The table below lists the Poisson's ratio and elastic constant C44 of 9 crystals of space group P4/mmm that contain tungsten, all calculated with SevenNet-l3i5 in SevenNet 0.13.0.

| crystal | Poisson's ratio | C44 (GPa) |
|---|---|---|
| ZrAl6W | 0.3474 | 62.15 |
| ZnAlW2 | 0.4027 | 119.62 |
| Ba2TiWO6 | 0.3030 | 66.56 |
| Al6CuW | 0.3967 | 22.17 |
| BaCaW2S6 | 0.3852 | 14.20 |
| TiAl6W | 0.3739 | 54.61 |
| ReW3O12 | 0.2827 | 57.21 |
| CrW3O12 | 0.2552 | 45.66 |
| HfWCN | 0.3535 | 48.45 |

The elastic constant C44 spans from 14.20 GPa for BaCaW2S6 up to 119.62 GPa for ZnAlW2. Within this set, the elastic constant C44 and the Poisson's ratio do not follow each other in any clear way.